# A comparison of crystals that contain selenium by formation energy and mean nearest-neighbour distance

This table contains 10 crystals that contain selenium together with their formation energy and mean nearest-neighbour distance. None of the values were taken from elsewhere, since I calculated all of them with PBEsol in VASP.

| crystal | formation energy (eV/atom) | mean nearest-neighbour distance (Å) |
|---|---|---|
| CsRbSe (P4/nmm) | −1.0738 | 3.51 |
| KInSeO (Pmm2) | −1.0701 | 2.36 |
| AlTlSe2 (I4/mcm) | −0.7099 | 2.61 |
| AlCuSe2 (Pmn2_1) | −0.5308 | 2.36 |
| MnCr2Se4 (C2/m) | −0.4606 | 2.50 |
| ZnHg2SeS2 (Imm2) | −0.3631 | 2.42 |
| PdSeS (Pca2_1) | −0.2968 | 2.28 |
| Ge3PbSe4 (Cm) | −0.2935 | 2.69 |
| BiTeSe (C2/m) | −0.2084 | 2.82 |
| Mn2TeSe (P-6m2) | −0.2018 | 2.66 |

The mean nearest-neighbour distance ranges from 2.28 Å for PdSeS to 3.51 Å for CsRbSe. I also checked whether the formation energy depends on the mean nearest-neighbour distance, but the values in the table show no clear link.